The table below lists the mean nearest-neighbour distance, density and band gap of 9 crystals of space group P2/m that contain fluorine, calculated with PBEsol in VASP. The mean atomic mass column needs no calculation, since it is fixed by the formula of each crystal.

\begin{tabular}{lrrrr}
\hline
crystal & mean nearest-neighbour distance (Å) & mean atomic mass (u) & density (g/cm³) & band gap (eV) \\
\hline
VCuI2F & 2.406 & 77.46 & 5.7 & 0.0 \\
Ag4OF & 2.327 & 77.75 & 9.2 & 0.0 \\
LiAgF & 2.100 & 44.60 & 5.7 & 0.0 \\
NaLi2F3 & 2.088 & 15.64 & 2.7 & 7.5 \\
AlSbP2F2 & 2.049 & 41.45 & 3.7 & 0.0 \\
Mg3HgF8 & 2.012 & 35.46 & 4.8 & 2.7 \\
MnNi3F8 & 1.997 & 31.92 & 4.7 & 0.6 \\
LiCrF4 & 1.912 & 22.49 & 3.5 & 1.4 \\
LiAgH2F4 & 1.406 & 24.10 & 3.8 & 2.4 \\
\hline
\end{tabular}

There is a general trend for the mean atomic mass to fall as the band gap rises, although it does not hold for every crystal. The rule does not hold for every pair. Although Mg3HgF8 has the larger band gap (2.7 eV, compared with 1.4 eV for LiCrF4), its mean atomic mass of 35.46 u is higher than the 22.49 u of LiCrF4. Mean band gap: 2.8 eV for the 4 crystals that contain lithium, 0.7 eV for all others.

The band gaps here were calculated with PBEsol, which usually gives values smaller than measured ones.